## Densities of states near the Fermi level of crystals that contain silicon

Table entries give the densities of states near the Fermi level for 9 crystals that contain silicon. These values come from revPBE calculations carried out in SIESTA. Before these calculations, all structures were relaxed with LDA. Mean atomic masses are taken from the formula of each crystal.

```
crystal	structure	DOS within 0.2 eV of the Fermi level (states/eV per atom)	mean atomic mass (u)
FeCoRuSi	F-43m	0.470	60.98
ZrTiSi2	P2_1/m	0.285	48.82
PdIrSiGe	Pm	0.192	99.84
TiSi2	Cmcm	0.255	34.68
FeCoIrSi	F-43m	1.039	83.77
NiPt2IrSi2	R-3m	0.604	116.21
Pt2SiGe	Pmc2_1	0.223	122.72
ZrWSiN	R3m	0.610	79.29
NiSiAs	half-Heusler	0.521	53.90
```

The density of states near the Fermi level and the mean atomic mass appear to vary independently of each other within this set.

These calculations say nothing about whether every crystal listed can be made. Some of the crystals exist only on paper.